## Fermi velocity and density of states near the Fermi level for crystals of three elements

This page collects calculated Fermi velocity and density of states near the Fermi level for 6 crystals of three elements. The calculations used PBEsol as implemented in FLEUR MaX-R8.1. All calculations start from structures relaxed with rev-vdW-DF2.

```
crystal  structure  mean Fermi velocity (×10⁵ m/s)  DOS within 0.2 eV of the Fermi level (states/eV per atom)
InCuSi        I4mm                            10.3                                                       0.41
InAgSi        I4mm                            10.0                                                       0.43
InAuSi        I4mm                             9.6                                                       0.45
InNiSi        I4mm                             7.8                                                       0.54
PdPtTe2        R3m                             7.5                                                       0.52
CoSO          P3m1                             1.9                                                       0.99
```

Of all entries, CoSO reaches the highest density of states near the Fermi level with 0.99 states/eV per atom, while InCuSi stays at 0.41 states/eV per atom, the lowest value listed. Crystals with a higher Fermi velocity mostly have a lower density of states near the Fermi level. InNiSi goes against this tendency. Its Fermi velocity is higher than that of PdPtTe2 (7.8 ×10⁵ m/s against 7.5 ×10⁵ m/s), yet its density of states near the Fermi level is higher (0.54 states/eV per atom against 0.52 states/eV per atom). Going down the group, the density of states near the Fermi level rises at each step: InCuSi 0.41 states/eV per atom, InAgSi 0.43 states/eV per atom, InAuSi 0.45 states/eV per atom.